Debye temperature and maximum zone-centre phonon frequency without LO shift across a set of crystals that contain europium

For this exercise we calculated the Debye temperature and maximum zone-centre phonon frequency without LO shift of 14 crystals that contain europium with MACE-MPA-0, using MACE 0.3.16, and collected the results in the table.

```
crystal            elastic Debye temperature (K)  max. phonon at Γ, no LO shift (cm⁻¹)
Eu3CdO4 (Pm-3m)                              342                                   270
EuPdSb (P6_3/mmc)                            182                                   165
SrEuGa8 (C2/m)                               217                                   219
Eu2TeO (R-3m)                                195                                   210
Eu3CoO4 (Pm-3m)                              373                                   309
NaEuGa6 (P4/mmm)                             231                                   224
EuTlSeS (R3m)                                154                                   177
Eu3In4Pd4 (I-43m)                            153                                   222
LaEuO3 (P3m1)                                300                                   418
Eu2Al3In (R-3m)                              310                                   262
EuHfSO2 (P4/mmm)                             335                                   486
EuGdO2 (R3m)                                 269                                   333
EuAl2GaAs (P3m1)                             193                                   270
EuZnS2 (R-3m)                                201                                   263
```

In most cases, the crystal with the higher maximum zone-centre phonon frequency without LO shift also has the higher Debye temperature. Compare EuAl2GaAs with NaEuGa6. Although EuAl2GaAs has the higher maximum zone-centre phonon frequency without LO shift of the two (270 cm⁻¹ against 224 cm⁻¹), its Debye temperature of 193 K is lower than the 231 K of NaEuGa6. Compare also LaEuO3 with Eu3CdO4. With 418 cm⁻¹ against 270 cm⁻¹, LaEuO3 has the higher maximum zone-centre phonon frequency without LO shift, while its Debye temperature is lower: 300 K for LaEuO3 and 342 K for Eu3CdO4. Although Eu2Al3In and EuZnS2 agree closely in maximum zone-centre phonon frequency without LO shift (262 cm⁻¹ and 263 cm⁻¹), the Debye temperature of Eu2Al3In is 310 K and that of EuZnS2 is 201 K.